The table lists band gap, maximum zone-centre phonon frequency without LO shift and density for 14 crystals of space group Pmm2 that contain tin. All values were calculated with PBEsol in the unnamed code.

```
crystal     band gap (eV)  max. phonon at Γ, no LO shift (cm⁻¹)  density (g/cm³)
Sr3ZrSn2O9           1.95                                 779.9            5.977
Ca2TiSnO6            2.82                                 793.3            4.544
Ge7Sn                0.00                                 275.9            5.371
SrHfTiSnO6           1.53                                 787.8            6.652
SnPbTeS              0.00                                 147.8            6.916
Ti2SnPb3O9           2.00                                 746.0            8.370
CuAgSn2              0.00                                 202.6            8.108
Si5Sn3               0.00                                 430.8            4.139
Mg2TiSnO6            2.34                                 816.4            3.946
ZrSn2Pb3O9           1.81                                 720.8            8.683
CdAg5Sn2             0.00                                 159.3            9.831
Ge2SnPb              0.00                                 222.5            6.508
TiSnPb2O6            2.15                                 715.0            8.554
Li3Ag3Sn2            0.00                                 362.6            6.950
```

At the top for maximum zone-centre phonon frequency without LO shift stands Mg2TiSnO6, with 816.4 cm⁻¹. At the bottom stands SnPbTeS, with 147.8 cm⁻¹. Maximum zone-centre phonon frequency without LO shift and band gap go together, as a rule. A higher maximum zone-centre phonon frequency without LO shift mostly comes with a larger band gap. SrHfTiSnO6 and TiSnPb2O6 go against this. SrHfTiSnO6 has the higher maximum zone-centre phonon frequency without LO shift (787.8 cm⁻¹ against 715.0 cm⁻¹) but the smaller band gap (1.53 eV against 2.15 eV). In maximum zone-centre phonon frequency without LO shift, Ca2TiSnO6 and SrHfTiSnO6 are close, at 793.3 cm⁻¹ and 787.8 cm⁻¹. In band gap they are far apart, at 2.82 eV and 1.53 eV. PBEsol band gaps usually fall short of measured ones.